Table of mean nearest-neighbour distance, shear modulus and maximum zone-centre phonon frequency without LO shift for crystals that contain fluorine

The mean nearest-neighbour distance, shear modulus and maximum zone-centre phonon frequency without LO shift given here for 8 crystals that contain fluorine came from PET-OMat-S calculations run in UPET.

| crystal | structure | mean nearest-neighbour distance (Å) | shear modulus (GPa) | max. phonon at Γ, no LO shift (cm⁻¹) |
|---|---|---|---|---|
| Ag2F | CdI2 type | 2.5024 | 18.98 | 229.63 |
| ZnCd2NiF8 | Immm | 2.0749 | 26.26 | 468.59 |
| MnNiF4 | Cmmm | 2.0514 | 34.39 | 483.38 |
| HfNiF6 | Fm-3m | 2.0036 | 37.22 | 670.66 |
| Na2NiF6 | Fm-3m | 1.9963 | 12.61 | 634.51 |
| FeCuRh2F12 | P-1 | 1.9545 | 28.28 | 577.64 |
| NiCuRh2F12 | P-1 | 1.9484 | 26.75 | 610.54 |
| KHgCO3F | P-6m2 | 1.8138 | 16.25 | 1360.89 |

A higher maximum zone-centre phonon frequency without LO shift tended to go with a smaller mean nearest-neighbour distance in this table. Not every pair followed it. HfNiF6 had a higher maximum zone-centre phonon frequency without LO shift than FeCuRh2F12 (670.66 cm⁻¹ against 577.64 cm⁻¹), but a mean nearest-neighbour distance of 2.0036 Å, which was larger than the 1.9545 Å of FeCuRh2F12.